The following table holds the lattice parameter c, minimum direct gap and density of 6 crystals of space group I4mm that contain chlorine. The values come from calculations in VASP 6.6.1 with r2SCAN.

| crystal | c (Å) | minimum direct gap (eV) | density (g/cm³) |
|---|---|---|---|
| La3BiCl4O4 | 14.1128 | 4.635 | 5.9 |
| Cs2SnI4BrCl | 11.3579 | 0.759 | 4.3 |
| Hg2ICl | 11.3526 | 2.825 | 7.0 |
| Rb2SnI4BrCl | 10.7883 | 0.759 | 4.2 |
| K2SnI4BrCl | 10.3740 | 0.796 | 3.9 |
| Cs2NiBrCl5 | 10.0251 | 0.741 | 3.6 |

In most cases, a larger lattice parameter c goes with a higher density. The tendency does not hold for La3BiCl4O4 compared with Hg2ICl. Although the lattice parameter c of La3BiCl4O4 is larger, at 14.1128 Å against 11.3526 Å, its density of 5.9 g/cm³ is lower than the 7.0 g/cm³ of Hg2ICl. For Cs2SnI4BrCl and Hg2ICl, the lattice parameter c nearly coincides (11.3579 Å, 11.3526 Å), while the density separates them (4.3 g/cm³, 7.0 g/cm³). In the table, the density of Hg2ICl (7.0 g/cm³) is the highest, and that of Cs2NiBrCl5 (3.6 g/cm³) the lowest. Averaged over the 3 crystals that contain tin, the density is 4.1 g/cm³. For the remaining crystals it is 5.5 g/cm³.